# Crystals that contain titanium, calculated density, Debye temperature, Poisson's ratio and shear modulus

Unnamed-code calculations with r2SCAN provided the density, Debye temperature, Poisson's ratio and shear modulus of the 17 crystals that contain titanium in the table.

```
crystal,structure,density (g/cm³),elastic Debye temperature (K),Poisson's ratio,shear modulus (GPa)
TiC,zinc blende,3.788,499.24,0.3767,46.54
ZrTiPb2O6,Cm,7.807,315.53,0.3465,39.98
TiPN3,Amm2,3.151,655.15,0.3445,65.93
Ca2TiSnO6,Pmm2,4.549,498.19,0.3186,54.76
TiAl2Pt,Heusler,8.258,400.33,0.2961,72.62
Ti2NiPtGe2,P-4m2,8.456,400.24,0.2913,78.57
TiSF2,P4/mmm,2.799,570.38,0.2738,55.84
PbTiO3,cubic perovskite,8.259,509.06,0.2729,103.18
BaLaTi2O6,Fm-3m,6.242,591.89,0.2642,107.15
Sr3Ti2RuO9,P-3m1,5.580,636.61,0.2624,108.04
ZrTi3N2,Amm2,5.497,646.56,0.2592,117.42
TiAl2Ag,P-6m2,5.345,460.99,0.2561,66.71
TiAs,rock salt,5.892,449.87,0.2554,72.93
HfTiNi2Sn2,Pmn2_1,8.957,379.41,0.2535,80.87
Zr2HfTiN4,I-4m2,8.476,651.81,0.2441,167.03
TiGa,P4/mmm,6.322,470.32,0.2411,79.56
HfTi3Al2C2,P3m1,5.704,613.21,0.1762,118.98
```

In general, the shear modulus is lower where the Poisson's ratio is higher. Although ZrTi3N2 has a higher Poisson's ratio than TiGa (0.2592 and 0.2411), its shear modulus of 117.42 GPa is higher than the 79.56 GPa of TiGa. Another exception concerns PbTiO3 and TiAl2Ag. The Poisson's ratio of PbTiO3, 0.2729, is higher than that of TiAl2Ag, 0.2561, yet the shear modulus of PbTiO3, 103.18 GPa, is higher than that of TiAl2Ag, 66.71 GPa. The highest and lowest values of the Poisson's ratio are those of TiC (0.3767) and HfTi3Al2C2 (0.1762).

The calculations do not indicate which of these crystals can actually be made, and certain of them have been described only in theory.